Net spin moment per atom, surface energy and band gap across films with (11-20) faces

I ran PBEsol calculations in GPAW 26.7.0 on 9 films with (11-20) faces, and the table below collects their net spin moment per atom, surface energy and band gap.

| crystal | crystal structure | film | net moment per atom (μB) | surface energy (J/m²) | band gap (eV) |
|---|---|---|---|---|---|
| CoPt(11-20) | R-3m | 9.3 Å | 1.126 | 2.4 | 0.000 |
| CoCu(11-20) | R-3m | 7.4 Å | 0.821 | 2.3 | 0.000 |
| Mn2Co2SiGe(11-20) | P-6m2 | 6.0 Å | 1.091 | 2.2 | 0.000 |
| NiPd(11-20) | R-3m | 5.3 Å | 0.569 | 2.1 | 0.000 |
| Co3Ge2(11-20) | P-6m2 | 7.7 Å | 0.470 | 1.7 | 0.000 |
| TiCrSb2(11-20) | P-3m1 | 8.1 Å | 0.744 | 1.4 | 0.000 |
| NaCrS2(11-20) | P-3m1 | 3.5 Å | 0.750 | 0.6 | 0.000 |
| KTiPBr(11-20) | R3m | 3.8 Å | 0.250 | 0.3 | 0.265 |
| MnZnTe2(11-20) | R3m | 4.3 Å | 1.250 | 0.3 | 0.513 |

On the whole, a larger band gap mostly comes with a lower surface energy here.